This table holds calculated values for 8 crystals of space group P3m1 that contain selenium. It gives their shear modulus, elastic constant C11 and bulk modulus. PET-OMAD-S in UPET 0.3.1 was used.

```
crystal      shear modulus (GPa)  C11 (GPa)  bulk modulus (GPa)
MgCdSe2                    12.60       65.3               47.35
MgHg2SeS2                  13.69       78.8               53.72
Zn2HgTe2Se                 19.25       79.3               48.81
Zn2Cd4Se3S3                18.62       80.1               57.80
MgCd2SeS2                  16.07       81.8               55.02
Zn4Te3Se                   24.01       84.3               50.56
MgZn2SeS2                  25.16      103.3               63.29
Be5CdSe6                   38.71      117.2               68.82
```

The elastic constant C11 and the bulk modulus tend to rise together. A higher elastic constant C11 mostly goes with a higher bulk modulus. One exception is Zn4Te3Se. It has a higher elastic constant C11 than Zn2Cd4Se3S3 (84.3 GPa against 80.1 GPa), but a lower bulk modulus (50.56 GPa against 57.80 GPa). Consider MgZn2SeS2 63.29 GPa, MgCd2SeS2 55.02 GPa, MgHg2SeS2 53.72 GPa. One element goes down a group from each crystal to the next. The bulk modulus falls every time.